Included here are 14 crystals of space group Cm, each with its formation energy, minimum direct gap, density and volume per atom. The calculations were carried out in the unnamed plane-wave code at the PBEsol level.

```json
[
  {"crystal": "AlGaInSb3", "formation energy (eV/atom)": -0.099, "minimum direct gap (eV)": 0.3, "density (g/cm³)": 5.21, "volume per atom (Å³)": 30.633},
  {"crystal": "Cd10Se9S", "formation energy (eV/atom)": -0.572, "minimum direct gap (eV)": 0.5, "density (g/cm³)": 5.58, "volume per atom (Å³)": 27.758},
  {"crystal": "Ge3Sn3Te3SeS2", "formation energy (eV/atom)": -0.261, "minimum direct gap (eV)": 0.2, "density (g/cm³)": 5.96, "volume per atom (Å³)": 25.547},
  {"crystal": "AlIn2As2P", "formation energy (eV/atom)": -0.287, "minimum direct gap (eV)": 0.6, "density (g/cm³)": 4.79, "volume per atom (Å³)": 25.297},
  {"crystal": "Al5Ga3As4P4", "formation energy (eV/atom)": -0.230, "minimum direct gap (eV)": 0.4, "density (g/cm³)": 3.62, "volume per atom (Å³)": 22.000},
  {"crystal": "Si3Ge2", "formation energy (eV/atom)": 0.011, "minimum direct gap (eV)": 0.7, "density (g/cm³)": 3.63, "volume per atom (Å³)": 21.012},
  {"crystal": "Si3Ge", "formation energy (eV/atom)": 0.009, "minimum direct gap (eV)": 0.5, "density (g/cm³)": 3.15, "volume per atom (Å³)": 20.647},
  {"crystal": "Mg2ZnHgS4", "formation energy (eV/atom)": -0.914, "minimum direct gap (eV)": 1.3, "density (g/cm³)": 4.46, "volume per atom (Å³)": 20.623},
  {"crystal": "HfTi3S8", "formation energy (eV/atom)": -1.268, "minimum direct gap (eV)": 0.6, "density (g/cm³)": 3.97, "volume per atom (Å³)": 20.154},
  {"crystal": "Y2ScInN4", "formation energy (eV/atom)": -1.354, "minimum direct gap (eV)": 1.3, "density (g/cm³)": 6.22, "volume per atom (Å³)": 13.130},
  {"crystal": "Al2Cd3SnO8", "formation energy (eV/atom)": -1.862, "minimum direct gap (eV)": 0.9, "density (g/cm³)": 6.18, "volume per atom (Å³)": 12.242},
  {"crystal": "Mg5CdO6", "formation energy (eV/atom)": -2.389, "minimum direct gap (eV)": 2.3, "density (g/cm³)": 3.87, "volume per atom (Å³)": 11.811},
  {"crystal": "Zn3Al2SnO8", "formation energy (eV/atom)": -2.072, "minimum direct gap (eV)": 1.7, "density (g/cm³)": 5.49, "volume per atom (Å³)": 10.725},
  {"crystal": "InBN2", "formation energy (eV/atom)": -0.033, "minimum direct gap (eV)": 0.9, "density (g/cm³)": 6.33, "volume per atom (Å³)": 10.075}
]
```

Crystals with a larger volume per atom generally have a smaller minimum direct gap, although the pattern is not without exceptions. AlIn2As2P and Si3Ge go against this tendency. The volume per atom of AlIn2As2P is larger (25.297 Å³ compared with 20.647 Å³), but its minimum direct gap, at 0.6 eV, is larger than the 0.5 eV of Si3Ge. Mg2ZnHgS4 and Al2Cd3SnO8 also run against the trend. At 20.623 Å³, the volume per atom of Mg2ZnHgS4 is larger than that of Al2Cd3SnO8, which is 12.242 Å³. Even so, Mg2ZnHgS4 has the larger minimum direct gap: 1.3 eV, compared with 0.9 eV for Al2Cd3SnO8.